# Calculated elastic constant C44, mean nearest-neighbour distance and Debye temperature of crystals of three elements

SevenNet calculations at the SevenNet-0+D3(BJ) level gave the elastic constant C44, mean nearest-neighbour distance and Debye temperature of 10 crystals of three elements shown in the table.

| crystal | structure | C44 (GPa) | mean nearest-neighbour distance (Å) | elastic Debye temperature (K) |
|---|---|---|---|---|
| GaAlN2 | P3m1 | 92 | 1.910 | 687 |
| TaCuO3 | R-3c | 78 | 1.993 | 395 |
| NaLi7F8 | Fm-3m | 43 | 2.018 | 618 |
| Al2AsP | P-4m2 | 41 | 2.386 | 389 |
| In3As2P | I-4m2 | 25 | 2.596 | 224 |
| ZrPdGe | half-Heusler | 22 | 2.644 | 192 |
| In2BiSb | P-4m2 | 13 | 2.864 | 130 |
| In2BiAs | P-4m2 | 10 | 2.738 | 124 |
| MnCdSe2 | R3m | 9 | 2.550 | 162 |
| RbKS | P4/nmm | 8 | 3.166 | 201 |

For most crystals in the table, a larger mean nearest-neighbour distance corresponds to a lower elastic constant C44. ZrPdGe has a larger mean nearest-neighbour distance than MnCdSe2 (2.644 Å against 2.550 Å), but its elastic constant C44 is higher (22 GPa against 9 GPa).